# Point defects in crystals that contain iron: distance to the site's neighbours and change in volume per atom

Calculated with EAM in LAMMPS, the distance to the site's neighbours and change in volume per atom of 18 point defects in crystals that contain iron are summarized in the following table.

| crystal | crystal structure | defect | mean distance to neighbours (Å) | change in volume (%) |
|---|---|---|---|---|
| FeNi | Fmmm | 6.25% Cu | 2.5374 | 0.373 |
| FeNi3 | Cmmm | 16.7% Cu | 2.5116 | 1.313 |
| Fe6CoPt | P4/mmm | Al-doped, cell of 32 atoms | 2.4902 | 0.966 |
| ZrFe2 | cubic Laves | 25% Ta | 2.8670 | -1.220 |
| FeCo3Ni3Pt | P4mm | 8.33% Cu, −1.5% biaxial strain in the (001) plane | 2.5100 | 0.114 |
| FePd | R-3m | Au-doped, cell of 32 atoms | 2.6674 | 0.364 |
| Fe2Co3Ag3 | P4mm | 12.5% Ni | 2.4446 | -0.107 |
| Fe2Co3Ni3 | Pmmm | 16.7% Pt | 2.5341 | 0.678 |
| Fe3CoNi2 | P3m1 | 16.7% Pt | 2.6402 | -0.535 |
| Fe | I4/mmm | 6.25% Ni, +3% biaxial strain in the (001) plane | 2.6312 | -0.877 |
| Fe3Ni5PdPt3 | Pmmm | 20% Cu | 2.5554 | 0.936 |
| Fe5Co | P-3m1 | 20% Cu, −0.8% biaxial strain in the (0001) plane | 2.5266 | 0.206 |
| FeNiPt2 | P4/mmm | Au-doped, cell of 32 atoms | 2.6895 | 1.768 |
| Fe2Ni | I4/mmm | Pt-doped, −2% biaxial strain in the (001) plane, cell of 27 atoms | 2.5291 | -0.263 |
| FeCo | R-3m | Ni-doped, cell of 32 atoms | 2.5187 | -0.154 |
| FeCo2Pt | C2/m | 5.56% Ni | 2.5573 | -0.122 |
| FeNiPt | P3m1 | 11.1% Co, −1% biaxial strain in the (0001) plane | 2.5940 | -0.021 |
| FeCoNiPd | Pmmm | 25% Au | 2.6478 | 2.952 |

For these crystals, knowing the distance to the site's neighbours gives little indication of the change in volume per atom. Of all entries, ZrFe2 with 25% Ta has the largest distance to the site's neighbours (2.8670 Å) and Fe2Co3Ag3 with 12.5% Ni the smallest (2.4446 Å). Although their distances to the site's neighbours are almost equal, 2.6402 Å for Fe3CoNi2 with 16.7% Pt and 2.6478 Å for FeCoNiPd with 25% Au, the changes in volume per atom differ markedly: -0.535 % against 2.952 %.